**A table of Young's modulus and elastic constant C13 for crystals of two elements**

For 17 crystals of two elements we list here the Young's modulus and elastic constant C13, which were obtained from calculations with EAM, carried out in LAMMPS.

| crystal | structure | Young's modulus (GPa) | C13 (GPa) |
|---|---|---|---|
| Zr2Ti3 | R-3m | 65 | 60 |
| TiCu | P3m1 | 88 | 65 |
| Al6Ag | R-3 | 71 | 69 |
| Cu7Au | P-6m2 | 78 | 74 |
| CoCu5 | P-3m1 | 138 | 80 |
| Mg3Ag13 | P4mm | 62 | 81 |
| Ta7Cu6 | R-3m | 84 | 86 |
| NiAg | WC type | 99 | 89 |
| Ag6Au7 | R-3m | 65 | 94 |
| Cu6Au | R-3m | 71 | 95 |
| Al2Cu | I4/mcm | 146 | 96 |
| Ag3Au | P4/mmm | 88 | 97 |
| Pd4W | I4/m | 99 | 147 |
| Au5Pd3 | I4/mmm | 100 | 162 |
| TaMo2 | P-3m1 | 272 | 174 |
| FePt5 | P-3m1 | 181 | 196 |
| PdPt | P4/mmm | 178 | 241 |

- The Young's modulus and the elastic constant C13 tend to go together: where the Young's modulus is higher, the elastic constant C13 is mostly higher as well.
- A departure from this tendency is seen for TiCu and Ag6Au7. Of the two, TiCu has the higher Young's modulus, 88 GPa compared with 65 GPa, whereas its elastic constant C13, 65 GPa, is lower than the 94 GPa of Ag6Au7.
- Among these crystals the Young's modulus is highest for TaMo2, at 272 GPa, and lowest for Mg3Ag13, at 62 GPa.
- With respect to Young's modulus, NiAg and Au5Pd3 are almost alike, at 99 GPa and 100 GPa, yet the elastic constant C13 is 89 GPa for the one and 162 GPa for the other.